Crystals of space group P-6m2 that contain phosphorus: calculated elastic constant C33, elastic constant C12, minimum optical phonon frequency and elastic constant C13

The table below lists the elastic constant C33, elastic constant C12, minimum optical phonon frequency and elastic constant C13 of 10 crystals of space group P-6m2 that contain phosphorus, which I calculated with PET-OMat-S in UPET.

```
crystal    C33 (GPa)  C12 (GPa)  min. optical phonon at Γ (cm⁻¹)  C13 (GPa)
Sr2AgAuP2         79      50.22                            61.58       30.9
Co2PI            166      58.84                            67.45       74.2
Ta2Nb3P5         443     120.93                            82.81      131.4
Eu3BiP            57      32.51                            33.21       13.5
Ba2AgAuP2         78      39.69                            57.29       31.7
SrPbP             64      87.71                            74.35        4.8
Cs2ZrPCl          43      30.50                            27.92        5.9
ScTaSbP          152      87.53                            73.17       92.4
La2ZnP2Te         83      33.17                            37.57       34.4
Co2BiP           107     101.08                            80.39       88.6
```

Every crystal holds the same position whether the table is sorted by elastic constant C12 or by minimum optical phonon frequency. Of all entries, Ta2Nb3P5 shows the highest minimum optical phonon frequency (82.81 cm⁻¹), while Cs2ZrPCl shows the lowest minimum optical phonon frequency (27.92 cm⁻¹).

I cannot judge from these calculations whether each of these crystals can be made. Some exist only as calculated structures on paper.